### Calculated density, formation energy and volume per atom of crystals of space group Fmm2

The table covers 15 crystals of space group Fmm2. Their density, formation energy and volume per atom were obtained from calculations with PET-MAD-S 1.6 in UPET. The mean atomic mass follows directly from the composition and is not a calculated quantity.

| crystal | density (g/cm³) | formation energy (eV/atom) | volume per atom (Å³) | mean atomic mass (u) |
|---|---|---|---|---|
| K2Na2Pb2PN3 | 4.39 | 0.2921 | 23.1 | 61.2 |
| Si3C | 2.63 | 0.2402 | 15.2 | 24.1 |
| Si3Sn | 3.40 | 0.2203 | 24.8 | 50.7 |
| SiGe2Sn | 4.59 | 0.1744 | 26.4 | 73.0 |
| TaNbW6Si6Ge2 | 11.68 | 0.1017 | 15.0 | 105.7 |
| AlAg12SiSb2 | 9.13 | 0.0881 | 18.1 | 99.6 |
| PdW3Si3Ge2 | 11.46 | 0.0631 | 14.3 | 98.6 |
| Li5CdAg6Sn4 | 7.09 | −0.1855 | 18.6 | 79.3 |
| V3GeTe5Se | 7.44 | −0.2189 | 21.0 | 94.2 |
| Al2Ga2Sb3As | 4.78 | −0.3012 | 27.5 | 79.2 |
| Mg6BiSbAs2 | 3.90 | −0.5537 | 26.7 | 62.6 |
| ZrTa2NbSi2 | 9.92 | −0.6611 | 16.8 | 100.4 |
| Zn3CdTe2Se2 | 5.54 | −0.6925 | 27.0 | 90.2 |
| Cs2PtBr3F3 | 4.85 | −1.8357 | 28.8 | 84.2 |
| Cs2PtCl3F3 | 4.43 | −1.9540 | 26.0 | 69.4 |

Of all entries, the density is highest for TaNbW6Si6Ge2, at 11.68 g/cm³, and lowest for Si3C, at 2.63 g/cm³. The density follows the mean atomic mass in most cases: a higher mean atomic mass, a higher density. The trend does not hold for AlAg12SiSb2 compared with PdW3Si3Ge2. With a mean atomic mass of 99.6 u against 98.6 u, AlAg12SiSb2 still has the lower density, 9.13 g/cm³ against 11.46 g/cm³. AlAg12SiSb2 is less dense than PdW3Si3Ge2 although its atoms are heavier, since each atom occupies more volume, 18.1 Å³ against 14.3 Å³. Splitting the table into the 4 crystals that contain germanium and the rest gives mean densities of 8.79 g/cm³ and 5.46 g/cm³.